Summary of mean nearest-neighbour distance, formation energy and density of states near the Fermi level for crystals of space group P4/mmm

This memo collects calculated mean nearest-neighbour distance, formation energy and density of states near the Fermi level for 10 crystals of space group P4/mmm. The calculations were run with PBEsol in VASP. The mean atomic mass is taken from the formula of each crystal and was not calculated.

| crystal | mean nearest-neighbour distance (Å) | formation energy (eV/atom) | mean atomic mass (u) | DOS within 0.2 eV of the Fermi level (states/eV per atom) |
|---|---|---|---|---|
| Cs2AuAsI6 | 3.0672 | -0.878 | 130 | 0.3 |
| Cs2InAgBr6 | 2.8992 | -1.261 | 97 | 0.1 |
| Zn3CdTe3Se | 2.8134 | -0.197 | 96 | 0.5 |
| ZrZn2Ge | 2.7788 | -0.440 | 74 | 0.3 |
| LaTi2S4I | 2.4689 | -1.436 | 61 | 0.6 |
| TaNb2VN4 | 2.1052 | -1.152 | 59 | 0.6 |
| YMg2SbC | 2.4425 | -0.437 | 54 | 0.1 |
| BaGa2SnO6 | 2.0681 | -1.708 | 49 | 0.4 |
| CrTeO6 | 1.8255 | -0.986 | 34 | 0.3 |
| CaFeO2 | 2.0340 | -2.101 | 32 | 0.5 |

The mean nearest-neighbour distance ranges from 1.8255 Å for CrTeO6 to 3.0672 Å for Cs2AuAsI6. The mean atomic mass and the mean nearest-neighbour distance mostly move in the same direction. A crystal with a higher mean atomic mass usually also has a larger mean nearest-neighbour distance. Comparing TaNb2VN4 with YMg2SbC shows an exception. The mean atomic mass of TaNb2VN4 is higher (59 u against 54 u), while its mean nearest-neighbour distance is smaller (2.1052 Å against 2.4425 Å).